### Computed maximum atomic spin moment and maximum gap near the Fermi level for point defects in crystals that contain magnesium

This table gives the maximum atomic spin moment and maximum gap near the Fermi level of 8 point defects in crystals that contain magnesium. All values were calculated with PBEsol using SIESTA. I took the geometries from a prior relaxation with PBE.

```
crystal    crystal structure                                      defect  max. spin moment of an atom (μB)  max. gap near the Fermi level (eV)
LiMgH3                   R3c         Li-on-Mg antisite, cell of 70 atoms                               0.1                                3.71
MgSiN2                Pna2_1                                       25% B                               0.2                                3.73
MgCdS2                  P3m1                Mg vacancy, cell of 35 atoms                               0.3                                1.87
MgO                 wurtzite                Mg vacancy, cell of 35 atoms                               0.4                                3.07
Mg2SiGeO6                 Cm  Mg vacancy (6-fold site), cell of 29 atoms                               0.5                                2.79
MgV2O6                  C2/m   O vacancy (5-fold site), cell of 26 atoms                               0.8                                1.58
CaMgC4                    Cm   C vacancy (site 4 of 4), cell of 23 atoms                               1.3                                0.35
MgMnTe2                P-4m2                  Fe-doped, cell of 32 atoms                               4.3                                1.05
```

Looking at the maximum gaps near the Fermi level and maximum atomic spin moments together, a larger maximum gap near the Fermi level is mostly accompanied by a smaller maximum atomic spin moment. For MgSiN2 with 25% B and the Li-on-Mg antisite in LiMgH3, the trend is reversed: MgSiN2 with 25% B has the larger maximum gap near the Fermi level of the two (3.73 eV and 3.71 eV), but the maximum atomic spin moment of MgSiN2 with 25% B (0.2 μB) is larger than that of the Li-on-Mg antisite in LiMgH3 (0.1 μB). The smallest maximum gap near the Fermi level in this set is that of the C vacancy in CaMgC4 (0.35 eV), and the largest is that of MgSiN2 with 25% B (3.73 eV).